Computed band gap and effective hole mass for a set of crystals of space group P3m1 that contain sulfur

Calculations with GLLB-SC in GPAW gave the band gap and effective hole mass of the 6 crystals of space group P3m1 that contain sulfur shown below. The structures used here are those obtained by relaxation with PBE+D3(BJ).

| crystal | band gap (eV) | hole mass (mₑ) |
|---|---|---|
| ZrTiS4 | 0.905 | 0.7 |
| Mo4SeS7 | 0.977 | 0.9 |
| TiSnS4 | 1.047 | 0.8 |
| HfSn3Se6S2 | 1.238 | 1.4 |
| ZrSnS4 | 1.918 | 1.0 |
| HfSnS4 | 2.005 | 1.0 |

The band gap and the effective hole mass broadly increase together across the table. An exception is HfSnS4. With a larger band gap than HfSn3Se6S2 (2.005 eV and 1.238 eV), it has the smaller effective hole mass (1.0 mₑ and 1.4 mₑ). The band gap ranges from 0.905 eV for ZrTiS4 to 2.005 eV for HfSnS4.